For each of 7 crystals that contain antimony, the table lists the Fermi velocity and density of states near the Fermi level. These are computed values, obtained with RPBE as implemented in GPAW 26.7.0. The calculations used structures that had first been relaxed with PBEsol.

```
crystal,mean Fermi velocity (×10⁵ m/s),DOS within 0.2 eV of the Fermi level (states/eV per atom)
CuSbS2 (R-3m),4.51,0.15
CdSnSb2 (R3m),4.50,0.20
B2SbN (R3m),4.62,0.20
AgSbTe2 (R-3m),6.89,0.27
GaInSbN (Pmm2),7.54,0.28
PdPtSnSb (P3m1),7.11,0.44
GaSbAs2 (P-4m2),5.47,0.45
```

- There is a tendency for the Fermi velocity to be higher when the density of states near the Fermi level is higher.
- One exception is GaSbAs2. Its density of states near the Fermi level is higher than that of GaInSbN (0.45 states/eV per atom against 0.28 states/eV per atom), and still its Fermi velocity, at 5.47 ×10⁵ m/s, is lower than that of GaInSbN, at 7.54 ×10⁵ m/s.
- Of the crystals in the table, GaSbAs2 has the highest density of states near the Fermi level (0.45 states/eV per atom) and CuSbS2 the lowest (0.15 states/eV per atom).